**Calculated change in volume per atom and gap between filled and empty levels for point defects in crystals that contain vanadium**

For 15 point defects in crystals that contain vanadium, the change in volume per atom and gap between filled and empty levels were computed at the r2SCAN+rVV10 level in the unnamed code and are listed here.

| crystal | crystal structure | defect | change in volume (%) | gap between filled and empty levels (eV) |
|---|---|---|---|---|
| YVO4 | I4_1/a | Hf-doped, cell of 24 atoms | 2.67 | 0.000 |
| MgVO2 | C2/m | Y-doped, cell of 32 atoms | 3.15 | 0.000 |
| VCoSi | half-Heusler | 25% Pd | 5.20 | 0.000 |
| MgVO3 | Cmcm | Fe-doped, cell of 40 atoms | 0.15 | 0.000 |
| Ta2VO6 | P4_2/mnm | Nb-doped, cell of 36 atoms | 0.99 | 0.000 |
| Mg2VO3 | Immm | N-doped, cell of 36 atoms | 0.02 | 0.000 |
| BiVO4 | I4_1/a | W-doped, cell of 24 atoms | 1.98 | 0.000 |
| ScVO4 | I4_1/a | Pb-doped, cell of 24 atoms | 4.85 | 0.000 |
| VFeBi | half-Heusler | Ta-doped, cell of 24 atoms | 1.08 | 0.585 |
| CaV2O5 | Pmmn | N-doped, cell of 32 atoms | −0.12 | 0.722 |
| LaVO4 | P2_1/c | Hf-doped, cell of 24 atoms | 3.20 | 0.849 |
| NbVO5 | Cm | Hf-doped, cell of 28 atoms | 1.52 | 0.987 |
| V2O5 | Pmmn | Se-doped, cell of 28 atoms | 8.25 | 0.987 |
| CaV2O6 | C2/m | Se-doped, cell of 54 atoms | 4.56 | 1.902 |
| Sr3V2O8 | R-3m | Ta-doped, cell of 26 atoms | 2.99 | 4.127 |

No clear trend linked the change in volume per atom to the gap between filled and empty levels in this set of crystals. The largest change in volume per atom in the table was found for Se-doped V2O5, at 8.25 %. The smallest change in volume per atom was that of N-doped CaV2O5, at −0.12 %.